## Crystals of space group I4/mcm that contain cobalt: lattice parameter a, elastic constant C44, elastic constant C11 and elastic constant C12

Here are 8 crystals of space group I4/mcm that contain cobalt, each with its lattice parameter a, elastic constant C44, elastic constant C11 and elastic constant C12 as calculated by PBEsol. The calculations were run in the unnamed code.

\begin{tabular}{lrrrr}
\hline
crystal & a (Å) & C44 (GPa) & C11 (GPa) & C12 (GPa) \\
\hline
CoPb2 & 6.5562 & 24.6 & 160.36 & 50.97 \\
Hf2Co & 6.1849 & 35.0 & 197.82 & 174.37 \\
Al5Co & 6.1961 & 39.6 & 179.76 & 53.12 \\
In2Co & 6.2303 & 44.1 & 135.78 & 63.44 \\
CoGe2 & 5.6925 & 53.1 & 311.08 & 75.08 \\
V2Co & 5.6086 & 74.2 & 325.31 & 191.56 \\
Ta2Co & 6.0593 & 81.2 & 369.88 & 194.62 \\
CoMo2 & 5.8769 & 135.0 & 428.77 & 228.62 \\
\hline
\end{tabular}

Crystals with a higher elastic constant C11 tend to have a smaller lattice parameter a. One exception is Ta2Co. Its elastic constant C11 of 369.88 GPa is higher than the 311.08 GPa of CoGe2, but its lattice parameter a, at 6.0593 Å, is larger than that of CoGe2, at 5.6925 Å. The largest lattice parameter a belongs to CoPb2 (6.5562 Å), while V2Co has the smallest (5.6086 Å).